# Crystals that contain hafnium: calculated mean nearest-neighbour distance and shear modulus

Calculations with MACE-MPA-0 in MACE 0.3.16 provided the mean nearest-neighbour distance and shear modulus of 12 crystals that contain hafnium, which are listed in the table below. The column with the mean atomic mass is derived from the formula and not from any calculation.

| crystal | mean nearest-neighbour distance (Å) | shear modulus (GPa) | mean atomic mass (u) |
|---|---|---|---|
| ZrHf2C2N (P3m1) | 2.29 | 186.61 | 81 |
| HfTaNb4N6 (P3m1) | 2.23 | 165.15 | 68 |
| ZrHfTa2Nb2N6 (Cm) | 2.20 | 162.98 | 75 |
| Zr2HfN3 (I4/mmm) | 2.26 | 127.61 | 67 |
| HfNbCr2N2 (P4mm) | 2.06 | 119.45 | 67 |
| Hf2SiGeO8 (C2/m) | 1.87 | 115.67 | 49 |
| HfZn2SnO6 (P2_1/c) | 2.05 | 83.07 | 52 |
| Ba2HfTaO6 (P4/mmm) | 2.25 | 79.93 | 73 |
| HfTa3O8 (I4/mmm) | 2.17 | 74.55 | 71 |
| NaHf2BiO6 (R3) | 2.12 | 68.63 | 68 |
| Sr2ZrHfP4 (Imma) | 2.75 | 48.53 | 71 |
| HfAg5Sn2 (Pmm2) | 2.97 | 16.00 | 119 |

Here the mean nearest-neighbour distance varies without clear regard to the shear modulus. The shear modulus ranges from 16.00 GPa for HfAg5Sn2 to 186.61 GPa for ZrHf2C2N.